Crystals of space group P-4m2: longitudinal speed of sound, elastic constant C11, volume per atom and elastic constant C12

Below are 10 crystals of space group P-4m2 with their longitudinal speed of sound, elastic constant C11, volume per atom and elastic constant C12. We computed them with SevenNet-0, using SevenNet 0.13.0.

```
crystal     longitudinal speed of sound (km/s)  C11 (GPa)  volume per atom (Å³)  C12 (GPa)
WSiC2                                     5.92        377                  11.5        124
MgZnCd2O4                                 5.20        160                  14.6         63
VAl2Mo5                                   6.36        378                  15.2        150
B2SbAs                                    5.81        204                  16.1         64
Ca2FeMoSi2                                4.52        104                  20.6         60
Zn2SeS                                    4.63        105                  21.9         34
Mg2SeS                                    5.29         79                  25.0         25
Al2SbAs                                   4.66         87                  26.5         33
Ga2SbAs                                   3.65         71                  26.7         26
In2SbAs                                   3.28         57                  33.0         29
```

In longitudinal speed of sound, In2SbAs sits at the bottom with 3.28 km/s. VAl2Mo5 sits at the top with 6.36 km/s. Crystals with a higher elastic constant C11 mostly have a higher longitudinal speed of sound as well. Zn2SeS is an exception. Its elastic constant C11 is higher than that of Mg2SeS (105 GPa against 79 GPa), but its longitudinal speed of sound is lower (4.63 km/s against 5.29 km/s). Going down the group gives a steady fall in longitudinal speed of sound: B2SbAs 5.81 km/s, Al2SbAs 4.66 km/s, Ga2SbAs 3.65 km/s, In2SbAs 3.28 km/s.